The table lists 8 crystals of space group Pna2_1. For each, the lattice parameter b, density and lattice parameter a come from SevenNet-l3i5+D3(BJ) calculations run in SevenNet.

```
crystal	b (Å)	density (g/cm³)	a (Å)
SiO2	6.91	2.30	5.0258
MgSiN2	6.45	3.15	5.2651
LiAlSe2	8.17	3.52	6.8091
LiGaSe2	8.17	4.25	6.8480
MgGeN2	6.62	4.39	5.5093
LiInSe2	8.38	4.50	7.2294
AlAgO2	7.00	5.40	5.3857
ZnGeN2	6.45	6.00	5.4709
```

Crystals with a larger lattice parameter a mostly have a larger lattice parameter b as well, though not without exceptions. Compare ZnGeN2 with SiO2: lattice parameter a 5.4709 Å against 5.0258 Å, lattice parameter b 6.45 Å against 6.91 Å. The lattice parameter a of ZnGeN2 is larger, and still its lattice parameter b is smaller.